**Computed maximum shift of a host atom and outward shift of the neighbours across point defects in crystals that contain tin**

Here we compare maximum shift of a host atom and outward shift of the neighbours for 9 point defects in crystals that contain tin. The values come from calculations with PBEsol, run in the unnamed plane-wave code.

\begin{tabular}{lrrrr}
\hline
crystal & crystal structure & defect & max. shift of a host atom (Å) & mean outward shift of neighbours (Å) \\
\hline
Cd2SnO4 & Pbam & O vacancy (5-fold site), cell of 27 atoms & 0.1 & -0.041 \\
In2SnTe & I-42d & In vacancy, cell of 31 atoms & 0.8 & -0.375 \\
SiGeSn2 & P3m1 & Sn vacancy (next to 4 Sn), cell of 31 atoms & 0.6 & -0.571 \\
Si3Ge5Sn2 & C2 & Si vacancy (site 2 of 2), cell of 29 atoms & 0.5 & -0.408 \\
Si3Sn & R-3m & Si vacancy (next to 1 Si and 3 Sn), cell of 31 atoms & 0.6 & -0.405 \\
SiSn9 & R3m & Sn vacancy (site 7 of 9), cell of 29 atoms & 0.7 & -0.631 \\
Si5GeSnC & Cm & Ge-on-C antisite, cell of 32 atoms & 0.4 & 0.387 \\
Si4GeSn & P-1 & Sn vacancy, cell of 35 atoms & 0.4 & -0.207 \\
Si4SnC5 & Cm & Si vacancy (site 1 of 4), cell of 29 atoms & 0.2 & 0.185 \\
\hline
\end{tabular}

Compare the two ends. The In vacancy in In2SnTe shows the largest maximum shift of a host atom, 0.8 Å. The O vacancy in Cd2SnO4 shows the smallest maximum shift of a host atom, 0.1 Å. Crystals with a larger outward shift of the neighbours mostly have a smaller maximum shift of a host atom. The trend is not strict. Not every crystal fits. The In vacancy in In2SnTe has a larger outward shift of the neighbours than the Sn vacancy in SiGeSn2 (−0.375 Å against −0.571 Å), but a larger maximum shift of a host atom (0.8 Å against 0.6 Å).